Logged here are 13 crystals that contain zinc with their minimum direct gaps, computed at the HSE06 level using the unnamed plane-wave code. These runs used structures relaxed previously with PBE. The mean atomic mass is not a calculated result. It follows directly from the formula.

```
crystal             mean atomic mass (u)  minimum direct gap (eV)
HfZnO3 (Cm)                           58                    4.733
ZnS (wurtzite)                        49                    3.300
Zn2InCuSe4 (I-42m)                    78                    1.292
ZnCd3Hg2Te6 (P3m1)                   131                    0.818
ZnSn2Te2Se (P3m1)                    106                    1.099
ZnHgTeSe (R3m)                       118                    0.506
Zn3Se2S (Cmcm)                        64                    1.536
MgZn2O3 (Imm2)                        34                    3.099
Zn6GeO7 (C2/m)                        41                    2.614
Mg2ZnHgO4 (Amm2)                      47                    1.963
Zn2SeS (P3m1)                         60                    2.456
MgZnCd2O4 (P3m1)                      47                    1.796
MgZnSiGeO6 (R3)                       29                    5.318
```

Of the crystals listed, MgZnSiGeO6 has the largest minimum direct gap, at 5.318 eV, whilst ZnHgTeSe has the smallest, at 0.506 eV. Where the mean atomic mass is higher, the minimum direct gap is mostly smaller, though not in every case. It does not hold for HfZnO3 against Zn6GeO7: mean atomic mass 58 u against 41 u, but minimum direct gap 4.733 eV against 2.614 eV, so the minimum direct gap of HfZnO3 is larger. Zn2SeS and MgZnCd2O4 also break the pattern. Although Zn2SeS has a higher mean atomic mass than MgZnCd2O4 (60 u and 47 u respectively), its minimum direct gap is larger: 2.456 eV, compared with 1.796 eV. The 3 crystals that contain tellurium have a mean minimum direct gap of 0.808 eV, against 2.811 eV for the others.